## Calculated formation energy and band gap of crystals that contain oxygen

We calculated the formation energy and band gap for 11 crystals that contain oxygen and collected the results in the table below. The method was PBEsol, and the program was VASP. The column with the mean atomic mass was taken from the formulas, not from the calculations. The band gaps we obtained with PBEsol are likely to be smaller than measured band gaps, since this is usually the case for PBEsol.

```
crystal     structure  mean atomic mass (u)  formation energy (eV/atom)  band gap (eV)
PbTe2O5        P2_1/c                 67.80                       -1.12          2.621
LaLu2YO6          R32                 67.38                       -3.61          4.000
BaZrNbPbO6     P4/nmm                 62.47                       -2.75          0.000
La5YTa2O14       C2/m                 62.24                       -3.45          3.269
TeO2         P4_32_12                 53.20                       -1.12          2.812
Na6Se5O            P3                 45.73                       -0.84          0.000
Li2HgGeO4      C222_1                 43.89                       -1.59          1.531
BaBrClO6           Cc                 38.74                       -0.88          4.150
SnSiO4           Ima2                 35.13                       -2.05          2.483
K3Na3Sb2O8         P2                 34.86                       -1.64          2.034
Mg2BeB2O6        Pnn2                 15.93                       -2.58          5.707
```

Of all the crystals, Na6Se5O had the highest formation energy (-0.84 eV/atom), while LaLu2YO6 had the lowest (-3.61 eV/atom). We also compared the band gap with the formation energy, but in this table the two showed no clear relation.